### Computed density of states near the Fermi level and distance to the site's neighbours of selected point defects in crystals that contain copper

For each of 14 point defects in crystals that contain copper, the table records the density of states near the Fermi level and distance to the site's neighbours as calculated with PBE in CP2K 2026.2.

| crystal | crystal structure | defect | DOS within 0.4 eV of the Fermi level (states/eV per atom) | mean distance to neighbours (Å) |
|---|---|---|---|---|
| ZrCuSiAs | P4/nmm | 25% Ga | 0.217 | 2.75 |
| Al6Cu2Pt | P-3m1 | 16.7% Si | 0.291 | 2.50 |
| CuAg11Sn4 | Pmm2 | 12.5% Ge | 0.295 | 2.98 |
| Al4CuPt | I422 | 6.25% In | 0.371 | 3.08 |
| CuTe | – | 6.25% Cl, sheet | 0.374 | 2.51 |
| CuAgPt | P3m1 | 11.1% Au | 0.410 | 2.82 |
| Cu2SeO | P-4m2 | 25% F | 0.416 | 2.13 |
| Al4CuIr | I422 | Ru-doped, cell of 24 atoms | 0.433 | 2.57 |
| Al6Cu2Ru | Cmmm | 8.33% Pb | 0.461 | 2.70 |
| BaGaCu2 | R-3m | 25% Ge | 0.499 | 2.52 |
| TiAl4Cu | Cmmm | Fe-doped, cell of 24 atoms | 0.503 | 2.59 |
| Ti2CuS4 | spinel | Ga-doped, cell of 28 atoms | 0.581 | 2.31 |
| CuRu3 | P-6m2 | 25% Ag | 0.783 | 2.75 |
| AlCuRu2 | Pmn2_1 | 25% Ge | 1.014 | 2.69 |

The distance to the site's neighbours and the density of states near the Fermi level show no clear relation in this table. The distances to the site's neighbours of Al6Cu2Ru with 8.33% Pb and AlCuRu2 with 25% Ge, 2.70 Å and 2.69 Å, are nearly equal, whereas their densities of states near the Fermi level, 0.461 states/eV per atom and 1.014 states/eV per atom, are distinctly apart. No crystal in the table exceeds the distance to the site's neighbours of Al4CuPt with 6.25% In, which is 3.08 Å, and none falls below that of Cu2SeO with 25% F, which is 2.13 Å.